Comparing band gaps among crystals of space group P3m1

Using GPAW with local orbitals with LDA, the band gaps were calculated for 10 crystals of space group P3m1, and the results are gathered in the table. The structures used here come from a prior relaxation with PBE+D3(BJ). The mean atomic mass is not a calculated result but follows directly from the chemical formula. It is common for LDA to underestimate band gaps compared with measurement.

| crystal | band gap (eV) | mean atomic mass (u) |
|---|---|---|
| Al3Ga5S8 | 1.090 | 42.9 |
| SnSeS | 0.586 | 76.6 |
| WMoSe2S2 | 0.553 | 83.6 |
| Ga3InSe2S2 | 0.541 | 68.3 |
| Al3Ga5Te8 | 0.273 | 90.6 |
| ZrSeS | 0.244 | 67.4 |
| TaBiTe2Se2 | 0.000 | 133.8 |
| AuBiSe2 | 0.000 | 141.0 |
| TaWSe2S2 | 0.000 | 97.8 |
| W2Sn2Se5S3 | 0.000 | 91.3 |

Looking down the table, the crystals with a higher mean atomic mass mostly show a smaller band gap. Not every crystal follows this pattern. Compare WMoSe2S2 and ZrSeS, whose mean atomic mass values are 83.6 u and 67.4 u, respectively. Although the mean atomic mass of WMoSe2S2 is higher, its band gap (0.553 eV) is larger than that of ZrSeS (0.244 eV).